The table below lists the maximum atomic spin moment, density of states near the Fermi level, surface energy and mean nearest-neighbour distance of 13 films that contain manganese, calculated with PBEsol in Quantum ESPRESSO.

```json
[
  {"crystal": "MnB(001)", "crystal structure": "Pnma", "film": "8.1 Å", "max. spin moment of an atom (μB)": 2.092, "DOS within 0.2 eV of the Fermi level (states/eV per atom)": 0.7, "surface energy (J/m²)": 3.7, "mean nearest-neighbour distance (Å)": 1.926},
  {"crystal": "Mn2AlB2(100)", "crystal structure": "Cmmm", "film": "7.2 Å", "max. spin moment of an atom (μB)": 2.249, "DOS within 0.2 eV of the Fermi level (states/eV per atom)": 0.6, "surface energy (J/m²)": 3.5, "mean nearest-neighbour distance (Å)": 1.997},
  {"crystal": "MnBe2Co(110)", "crystal structure": "Heusler", "film": "7.4 Å", "max. spin moment of an atom (μB)": 2.774, "DOS within 0.2 eV of the Fermi level (states/eV per atom)": 0.6, "surface energy (J/m²)": 2.9, "mean nearest-neighbour distance (Å)": 2.268},
  {"crystal": "MnCo(110)", "crystal structure": "CsCl type", "film": "6.0 Å", "max. spin moment of an atom (μB)": 3.037, "DOS within 0.2 eV of the Fermi level (states/eV per atom)": 1.2, "surface energy (J/m²)": 2.8, "mean nearest-neighbour distance (Å)": 2.379},
  {"crystal": "Mn3Ge(111)", "crystal structure": "Cu3Au type", "film": "6.2 Å", "max. spin moment of an atom (μB)": 2.009, "DOS within 0.2 eV of the Fermi level (states/eV per atom)": 1.4, "surface energy (J/m²)": 2.1, "mean nearest-neighbour distance (Å)": 2.473},
  {"crystal": "MnNi(110)", "crystal structure": "CsCl type", "film": "8.1 Å", "max. spin moment of an atom (μB)": 3.517, "DOS within 0.2 eV of the Fermi level (states/eV per atom)": 0.6, "surface energy (J/m²)": 2.0, "mean nearest-neighbour distance (Å)": 2.430},
  {"crystal": "Mg2MnB6(001)", "crystal structure": "C2/m", "film": "18.4 Å", "max. spin moment of an atom (μB)": 2.384, "DOS within 0.2 eV of the Fermi level (states/eV per atom)": 0.3, "surface energy (J/m²)": 2.0, "mean nearest-neighbour distance (Å)": 1.915},
  {"crystal": "MnZn(110)", "crystal structure": "CsCl type", "film": "4.2 Å", "max. spin moment of an atom (μB)": 3.188, "DOS within 0.2 eV of the Fermi level (states/eV per atom)": 1.4, "surface energy (J/m²)": 1.8, "mean nearest-neighbour distance (Å)": 2.597},
  {"crystal": "MnAu4(110)", "crystal structure": "I4/m", "film": "13.7 Å", "max. spin moment of an atom (μB)": 3.969, "DOS within 0.2 eV of the Fermi level (states/eV per atom)": 0.4, "surface energy (J/m²)": 1.4, "mean nearest-neighbour distance (Å)": 2.765},
  {"crystal": "CaMnSi(100)", "crystal structure": "P4/nmm", "film": "3.9 Å", "max. spin moment of an atom (μB)": 2.843, "DOS within 0.2 eV of the Fermi level (states/eV per atom)": 0.9, "surface energy (J/m²)": 1.3, "mean nearest-neighbour distance (Å)": 2.531},
  {"crystal": "CaMnSn(100)", "crystal structure": "P4/nmm", "film": "4.4 Å", "max. spin moment of an atom (μB)": 3.564, "DOS within 0.2 eV of the Fermi level (states/eV per atom)": 1.2, "surface energy (J/m²)": 1.0, "mean nearest-neighbour distance (Å)": 2.766},
  {"crystal": "MnPdTe2(10-10)", "crystal structure": "P-3m1", "film": "7.1 Å", "max. spin moment of an atom (μB)": 3.722, "DOS within 0.2 eV of the Fermi level (states/eV per atom)": 0.6, "surface energy (J/m²)": 0.5, "mean nearest-neighbour distance (Å)": 2.722},
  {"crystal": "RbMnTe2(100)", "crystal structure": "I-4m2", "film": "4.3 Å", "max. spin moment of an atom (μB)": 3.652, "DOS within 0.2 eV of the Fermi level (states/eV per atom)": 0.3, "surface energy (J/m²)": 0.4, "mean nearest-neighbour distance (Å)": 2.773}
]
```

As a rule, though with exceptions, a crystal whose surface energy is higher has a smaller mean nearest-neighbour distance. Not every pair follows it, however. For MnBe2Co(110) the surface energy is 2.9 J/m² and for Mg2MnB6(001) it is 2.0 J/m², so MnBe2Co(110) has the higher surface energy, but its mean nearest-neighbour distance of 2.268 Å is larger than the 1.915 Å found for Mg2MnB6(001).